Calculated values of change in volume per atom, maximum gap near the Fermi level and distance to the site's neighbours for 13 point defects in crystals that contain phosphorus are collected in the table. All calculations used PBE and were run in VASP.

| crystal | crystal structure | defect | change in volume (%) | max. gap near the Fermi level (eV) | mean distance to neighbours (Å) |
|---|---|---|---|---|---|
| GaBP2 | R3m | 25% Zn, +1.6% biaxial strain in the (0001) plane | 2.0 | 0.4 | 2.2900 |
| Al2InAsP2 | Cm | 25% Se | 3.5 | 0.5 | 2.6545 |
| AlGaIn2P4 | R3m | 6.25% Te | 2.8 | 0.5 | 2.7885 |
| Ga2AsP | R3m | Ge-doped, cell of 28 atoms | 1.3 | 0.5 | 2.4783 |
| Mg2PBr | R3m | Se-doped, cell of 28 atoms | 1.0 | 0.6 | 2.6147 |
| AlInAsP | P3m1 | Te-doped, cell of 36 atoms | 1.6 | 0.6 | 2.8026 |
| GaInP2 | R3m | Si-doped, cell of 28 atoms | 0.4 | 0.7 | 2.4746 |
| Al4Sb3P | P-43m | Te-doped, cell of 32 atoms | 0.3 | 0.8 | 2.7630 |
| GaP | wurtzite | Sn-doped, +0.75% biaxial strain in the (0001) plane, cell of 36 atoms | 0.1 | 1.0 | 2.5453 |
| Al3Ga4P7 | R3m | 8.33% Si | −0.5 | 1.2 | 2.2970 |
| Al4InAs2P3 | R3m | C-doped, cell of 30 atoms | −3.5 | 1.2 | 2.0332 |
| AlInP2 | R3m | Zn-doped, cell of 28 atoms | −2.0 | 1.3 | 2.3803 |
| GaAlP2 | Cm | 25% Zn | −0.3 | 1.4 | 2.3749 |

The change in volume per atom broadly decreases as the maximum gap near the Fermi level increases across the table. The trend does not hold for GaAlP2 with 25% Zn relative to C-doped Al4InAs2P3. The maximum gap near the Fermi level is larger for GaAlP2 with 25% Zn (1.4 eV) than for C-doped Al4InAs2P3 (1.2 eV), while the change in volume per atom is larger for GaAlP2 with 25% Zn (−0.3 %) than for C-doped Al4InAs2P3 (−3.5 %).